Calculated values of outward shift of the neighbours and maximum shift of a host atom are reported here for 10 point defects in crystals that contain yttrium. All calculations used PBEsol as implemented in VASP 6.6.1.

| crystal | crystal structure | defect | mean outward shift of neighbours (Å) | max. shift of a host atom (Å) |
|---|---|---|---|---|
| Y2Si2O7 | C2/m | O vacancy (site 1 of 3), cell of 32 atoms | 0.0 | 0.63 |
| YV2InO8 | I-4 | V vacancy (site 2 of 2), cell of 23 atoms | 0.3 | 0.46 |
| YScSi2O7 | C2 | O vacancy (site 2 of 4), cell of 32 atoms | -0.2 | 0.21 |
| YIr2 | cubic Laves | Ir-on-Y antisite, cell of 24 atoms | -0.1 | 0.20 |
| Ca2Y2As2C | P-6m2 | C vacancy, cell of 27 atoms | 0.1 | 0.17 |
| Y4AlInN6 | P3m1 | In-on-Y antisite (site 4 of 4), cell of 36 atoms | 0.0 | 0.16 |
| YAl6GaN8 | Pm | N vacancy (site 7 of 8), cell of 31 atoms | -0.1 | 0.10 |
| YNbB4 | Pmmm | Y-on-Nb antisite, cell of 24 atoms | 0.0 | 0.05 |
| YTaW4 | F-43m | Y vacancy, cell of 23 atoms | 0.0 | 0.04 |
| YIn3 | Cu3Au type | In-on-Y antisite, cell of 32 atoms | 0.0 | 0.01 |

Within this set, maximum shift of a host atom does not follow outward shift of the neighbours in any clear way. The maximum shift of a host atom ranges from 0.01 Å for the In-on-Y antisite in YIn3 to 0.63 Å for the O vacancy in Y2Si2O7. Of the crystals listed, 3 contain oxygen. Their mean maximum shift of a host atom is 0.43 Å, against 0.10 Å for the others.